## Outward shift of the neighbours and maximum shift of a host atom of point defects in crystals that contain magnesium

The outward shift of the neighbours and maximum shift of a host atom shown below were computed for 13 point defects in crystals that contain magnesium using MACE-MPA-0 in MACE.

| crystal | crystal structure | defect | mean outward shift of neighbours (Å) | max. shift of a host atom (Å) |
|---|---|---|---|---|
| SrMg2Sb2 | P-3m1 | Sb-on-Mg antisite, cell of 30 atoms | 0.12 | 0.147 |
| MgNiO2 | C2/m | O vacancy (next to 2 Mg and 4 Ni), cell of 23 atoms | 0.08 | 0.151 |
| MgZn2CdS4 | P3m1 | Zn-on-Cd antisite, cell of 32 atoms | -0.15 | 0.164 |
| Mg2Cd3O5 | C2/m | O vacancy (next to 2 Cd and 4 Mg), cell of 29 atoms | -0.10 | 0.790 |
| Mg4MnO5 | R-3m | O vacancy (site 2 of 3), cell of 39 atoms | 0.01 | 0.035 |
| MgZn4Cd3O8 | P3m1 | O vacancy (site 5 of 8), cell of 47 atoms | -0.09 | 0.530 |
| MgZnSi2O6 | R3 | Si-on-Mg antisite, cell of 40 atoms | -0.04 | 0.191 |
| Mg2FeH6 | Fm-3m | Fe vacancy, cell of 35 atoms | 0.07 | 0.092 |
| Mg2SiGeO6 | R3 | Ge-on-Mg antisite (site 1 of 2), cell of 40 atoms | 0.10 | 0.152 |
| Mg4TeSe3 | P-43m | Mg vacancy, cell of 31 atoms | -0.09 | 0.332 |
| MgPb3S4 | R-3m | S vacancy (next to 6 Pb), cell of 31 atoms | -0.07 | 0.341 |
| MgS | wurtzite | S vacancy, +1.6% biaxial strain in the (0001) plane, cell of 35 atoms | -0.31 | 0.354 |
| YbMg2Bi2 | P-3m1 | Bi vacancy, −1.2% biaxial strain in the (0001) plane, cell of 29 atoms | -0.14 | 0.348 |

At one end of the range stands the Sb-on-Mg antisite in SrMg2Sb2, with an outward shift of the neighbours of 0.12 Å, and at the other the S vacancy in MgS, with -0.31 Å. On the whole, the maximum shift of a host atom is smaller where the outward shift of the neighbours is larger, although the trend is not strict. An example of an exception is provided by the O vacancy in MgZn4Cd3O8 and the Zn-on-Cd antisite in MgZn2CdS4. The outward shift of the neighbours is larger for the O vacancy in MgZn4Cd3O8 (-0.09 Å) than for the Zn-on-Cd antisite in MgZn2CdS4 (-0.15 Å), but the maximum shift of a host atom is larger for the O vacancy in MgZn4Cd3O8, at 0.530 Å against 0.164 Å. Another exception is found in the Ge-on-Mg antisite in Mg2SiGeO6 and the O vacancy in Mg4MnO5. Here the Ge-on-Mg antisite in Mg2SiGeO6 has the larger outward shift of the neighbours, 0.10 Å against 0.01 Å for the O vacancy in Mg4MnO5, while its maximum shift of a host atom of 0.152 Å is larger than that of the O vacancy in Mg4MnO5, which is 0.035 Å. The mean outward shift of the neighbours is -0.18 Å among the 3 crystals that contain sulfur and -0.01 Å among the remaining ones.